## Crystals that contain arsenic: density and volume per atom

We calculate the density and volume per atom of 12 crystals that contain arsenic with PBE+D3(BJ) in VASP 6.6.1 and collect the values in the table below. Unlike the other columns, the mean atomic mass follows directly from the formula.

```
crystal        structure  density (g/cm³)  mean atomic mass (u)  volume per atom (Å³)
Si3As2O9          P6_3/m              3.3                  27.0                  13.5
Ca3BiAsO7           I4mm              4.9                  43.0                  14.5
Fe4AsPCl2           P4mm              4.9                  50.0                  17.0
TaAsCl            P6_3mc              8.2                  97.1                  19.6
AsP               Cmc2_1              4.5                  52.9                  19.7
AsIF4             P4/nmm              3.6                  46.3                  21.1
W4As3Te2Cl3           Pm              8.5                 110.1                  21.5
AlAs         zinc blende              3.7                  51.0                  22.8
GaIn3As2P2          Amm2              5.1                  78.2                  25.6
Hg2AsCl              R3m              7.0                 127.9                  30.5
YIn2Bi2As          P-6m2              6.1                 135.2                  36.7
LaAs         zinc blende              4.6                 106.9                  38.2
```

Crystals with a higher mean atomic mass mostly have a higher density as well. AlAs and Ca3BiAsO7 go against this tendency: AlAs has the higher mean atomic mass (51.0 u against 43.0 u), yet its density is lower (3.7 g/cm³ against 4.9 g/cm³).

Why is AlAs less dense despite its heavier atoms? Each atom of AlAs occupies 22.8 Å³, while an atom of Ca3BiAsO7 occupies 14.5 Å³, and this larger volume outweighs the higher mass. The tendency fails again for AsP against Fe4AsPCl2. With 52.9 u, AsP has a higher mean atomic mass than Fe4AsPCl2 with 50.0 u, while its density, 4.5 g/cm³, is lower than the 4.9 g/cm³ of Fe4AsPCl2. We compare the two factors of the density. The mean atomic mass of AsP is higher, which raises its density, but its volume per atom of 19.7 Å³ exceeds the 17.0 Å³ of Fe4AsPCl2 by enough that AsP is still the less dense crystal. Averaged over the 4 crystals that contain chlorine, the density is 7.2 g/cm³. The remaining crystals average 4.5 g/cm³. Of all entries, W4As3Te2Cl3 reaches the highest density (8.5 g/cm³), while Si3As2O9 stays at the lowest (3.3 g/cm³).